# Volume per atom and density in a set of crystals that contain nickel

The table below gives the volume per atom and density of 10 crystals that contain nickel, calculated with PET-OMat-S in UPET. The column for mean atomic mass needs no calculation, since the formula determines it. Not all of these crystals have necessarily been made. Calculations like these cannot tell, and some exist only on paper.

| crystal | volume per atom (Å³) | mean atomic mass (u) | density (g/cm³) |
|---|---|---|---|
| Zr2NbNiSi4 (Pm) | 15.9 | 56 | 5.8 |
| TaNiSi4 (R-3m) | 15.0 | 59 | 6.5 |
| NiGe (R-3m) | 13.4 | 66 | 8.2 |
| MnFeNi5Pt (P4/mmm) | 11.8 | 75 | 10.5 |
| CoNi2Cu4Pt (P4/mmm) | 12.0 | 78 | 10.8 |
| NiPtGe2 (P4mm) | 15.0 | 100 | 11.0 |
| In2NiAu4Sn (Pmm2) | 20.3 | 149 | 12.2 |
| MnFe2Ni5Pt4 (P4mm) | 12.8 | 103 | 13.4 |
| NiPtRu2 (P4/mmm) | 13.6 | 114 | 13.9 |
| NiRe3 (P6_3/mmc) | 13.9 | 154 | 18.5 |

In this table, the density and the volume per atom show no clear relation to each other. To obtain density in g/cm³, divide the mean atomic mass in u by the volume per atom in Å³ and multiply by 1.6605.

Among these crystals, In2NiAu4Sn has the largest volume per atom (20.3 Å³) and MnFeNi5Pt the smallest (11.8 Å³). The mean volume per atom is 13.0 Å³ among the 5 crystals that contain platinum and 15.7 Å³ among those that do not.